### Bulk modulus, shear modulus and volume per atom of crystals that contain gallium

For 15 crystals that contain gallium we calculated bulk modulus, shear modulus and volume per atom with PET-MAD-S 1.6, using UPET, and collected the results in the table.

| crystal | bulk modulus (GPa) | shear modulus (GPa) | volume per atom (Å³) |
|---|---|---|---|
| AlGaInH9 (P3m1) | 55.97 | 36 | 11.352 |
| GaN (wurtzite) | 188.55 | 109 | 11.371 |
| AlGaInN3 (Pmm2) | 178.50 | 96 | 12.276 |
| Nb12Al2GaSn (Fm-3) | 132.42 | 50 | 17.825 |
| Al2Ga4Sb2PN3 (Pm) | 77.89 | 34 | 18.611 |
| Ga2BSbP2 (P1) | 85.23 | 62 | 19.051 |
| Hf4AlGa (P4/mcc) | 93.65 | 56 | 19.878 |
| Hf4AlGa (P4/nbm) | 91.84 | 57 | 19.884 |
| GaIn3As2N2 (Pm) | 87.84 | 39 | 19.941 |
| Ga2CuSbS2 (I-4m2) | 64.99 | 32 | 21.944 |
| Ga5As4P (Imm2) | 65.14 | 42 | 22.279 |
| GaCuTeS (Amm2) | 60.73 | 24 | 22.957 |
| Al3Ga3Sb2As2P2 (Pc) | 63.66 | 38 | 23.889 |
| Ga5SbAs6 (P31m) | 54.40 | 13 | 24.726 |
| Al3GaSb2AsP (Pm) | 61.05 | 33 | 25.322 |

No crystal here exceeds the bulk modulus of GaN, which is 188.55 GPa, and none falls below that of Ga5SbAs6, which is 54.40 GPa. Crystals with a higher shear modulus mostly have a higher bulk modulus as well. Compare AlGaInH9 with Ga2CuSbS2. With 36 GPa, AlGaInH9 has a higher shear modulus than Ga2CuSbS2 (32 GPa), and still its bulk modulus of 55.97 GPa is lower than that of Ga2CuSbS2, which is 64.99 GPa.